**Change in volume per atom and maximum gap near the Fermi level in point defects in crystals that contain oxygen**

The table holds calculated change in volume per atom and maximum gap near the Fermi level. It covers 11 point defects in crystals that contain oxygen. The calculations used PBEsol in VASP.

| crystal | crystal structure | defect | change in volume (%) | max. gap near the Fermi level (eV) |
|---|---|---|---|---|
| HfTiO4 | P-42_1m | Pd-doped, cell of 24 atoms | -1.766 | 0.8 |
| BaSnO3 | cubic perovskite | Nb-doped, cell of 40 atoms | 1.234 | 1.2 |
| Ga2O3 | C2/m | 25% Sn | 10.222 | 0.6 |
| SiO2 | Pna2_1 | 25% Sb | 5.801 | 3.3 |
| InBiO3 | R32 | 25% Zn | -2.846 | 1.9 |
| ScInSi2O7 | C2 | 14.3% N | 1.836 | 2.0 |
| ZrGeO4 | I4_1/a | Ti-doped, cell of 24 atoms | 0.608 | 3.4 |
| ZnO | rock salt | 12.5% N | -0.165 | 0.5 |
| GeO2 | P4_2/mnm | Cl-doped, cell of 24 atoms | 8.532 | 0.7 |
| ScNbSi2O8 | I-4m2 | Hf-doped, cell of 48 atoms | 1.020 | 2.9 |
| CaHgSO | P6_3mc | 12.5% F, +1.6% biaxial strain in the (0001) plane | 1.301 | 0.7 |

The change in volume per atom is largest for Ga2O3 with 25% Sn, 10.222 %, and smallest for InBiO3 with 25% Zn, -2.846 %. In this table the change in volume per atom and the maximum gap near the Fermi level show no clear relation.